# Calculated ionisation energy, minimum direct gap and electron affinity for films that contain gallium

The values in the table were obtained from revTPSS calculations in VASP and cover the ionisation energy, minimum direct gap and electron affinity of 17 films that contain gallium. Structural relaxation had been carried out earlier with PBEsol, and the relaxed structures were used as given.

```json
[
  {"crystal": "GaHO2(010)", "crystal structure": "Pnma", "film": "7.4 Å", "ionisation energy (eV)": 6.64, "minimum direct gap (eV)": 2.8, "electron affinity (eV)": 3.868},
  {"crystal": "Al2GaN3(010)", "crystal structure": "–", "film": "14 Å, Al at the surface", "ionisation energy (eV)": 5.59, "minimum direct gap (eV)": 2.6, "electron affinity (eV)": 3.220},
  {"crystal": "Ga5As2P3(11-20)", "crystal structure": "R3m", "film": "3.9 Å", "ionisation energy (eV)": 5.42, "minimum direct gap (eV)": 2.0, "electron affinity (eV)": 3.678},
  {"crystal": "Ga5As4P(11-20)", "crystal structure": "R3m", "film": "4.0 Å", "ionisation energy (eV)": 5.29, "minimum direct gap (eV)": 1.9, "electron affinity (eV)": 3.638},
  {"crystal": "Ga3In2SbAs4(010)", "crystal structure": "Cm", "film": "4.2 Å", "ionisation energy (eV)": 5.10, "minimum direct gap (eV)": 1.7, "electron affinity (eV)": 3.589},
  {"crystal": "GaIn2As2P(010)", "crystal structure": "Cm", "film": "8.3 Å", "ionisation energy (eV)": 5.05, "minimum direct gap (eV)": 1.3, "electron affinity (eV)": 3.808},
  {"crystal": "GaInSb2(11-20)", "crystal structure": "–", "film": "9 Å, Sb at the surface", "ionisation energy (eV)": 4.77, "minimum direct gap (eV)": 1.2, "electron affinity (eV)": 3.822},
  {"crystal": "Ga2InAsP2(010)", "crystal structure": "Imm2", "film": "8.0 Å", "ionisation energy (eV)": 4.95, "minimum direct gap (eV)": 1.2, "electron affinity (eV)": 4.110},
  {"crystal": "Ga2In2Sb3As(11-20)", "crystal structure": "–", "film": "9 Å, As at the surface", "ionisation energy (eV)": 4.90, "minimum direct gap (eV)": 1.2, "electron affinity (eV)": 3.836},
  {"crystal": "GaInAs2(11-20)", "crystal structure": "R3m", "film": "8.3 Å", "ionisation energy (eV)": 4.97, "minimum direct gap (eV)": 1.2, "electron affinity (eV)": 3.881},
  {"crystal": "AlGaInSb3(11-20)", "crystal structure": "P3m1", "film": "8.9 Å", "ionisation energy (eV)": 4.70, "minimum direct gap (eV)": 1.2, "electron affinity (eV)": 3.991},
  {"crystal": "Sc2GaN3(010)", "crystal structure": "Immm", "film": "8.9 Å", "ionisation energy (eV)": 3.94, "minimum direct gap (eV)": 1.0, "electron affinity (eV)": 3.004},
  {"crystal": "GaIn2As3(100)", "crystal structure": "I-4m2", "film": "8.4 Å", "ionisation energy (eV)": 4.89, "minimum direct gap (eV)": 1.0, "electron affinity (eV)": 3.900},
  {"crystal": "GaAs(110)", "crystal structure": "zinc blende", "film": "6.0 Å", "ionisation energy (eV)": 5.01, "minimum direct gap (eV)": 0.9, "electron affinity (eV)": 4.833},
  {"crystal": "AlGa2SbAs2(100)", "crystal structure": "Imm2", "film": "8.3 Å", "ionisation energy (eV)": 4.81, "minimum direct gap (eV)": 0.8, "electron affinity (eV)": 4.083},
  {"crystal": "Ga3SbAs2(010)", "crystal structure": "Imm2", "film": "18.5 Å", "ionisation energy (eV)": 4.54, "minimum direct gap (eV)": 0.6, "electron affinity (eV)": 4.013},
  {"crystal": "AlGaInAs3(11-20)", "crystal structure": "P3m1", "film": "6.2 Å", "ionisation energy (eV)": 5.13, "minimum direct gap (eV)": 0.6, "electron affinity (eV)": 4.804}
]
```

Crystals with a larger electron affinity mostly had a smaller minimum direct gap. GaHO2(010) did not follow this tendency. Its electron affinity was larger than that of Sc2GaN3(010) (3.868 eV against 3.004 eV), yet its minimum direct gap was larger, at 2.8 eV against 1.0 eV.

Although their electron affinity was almost equal, at 3.868 eV for GaHO2(010) and 3.808 eV for GaIn2As2P(010), the minimum direct gap differed clearly, with 2.8 eV for GaHO2(010) and 1.3 eV for GaIn2As2P(010). We compared the 12 crystals that contain arsenic with the rest: their mean electron affinity was 4.014 eV, compared with 3.581 eV for the others. GaAs(110) gave the largest electron affinity of all the crystals listed (4.833 eV), and Sc2GaN3(010) gave the smallest electron affinity (3.004 eV).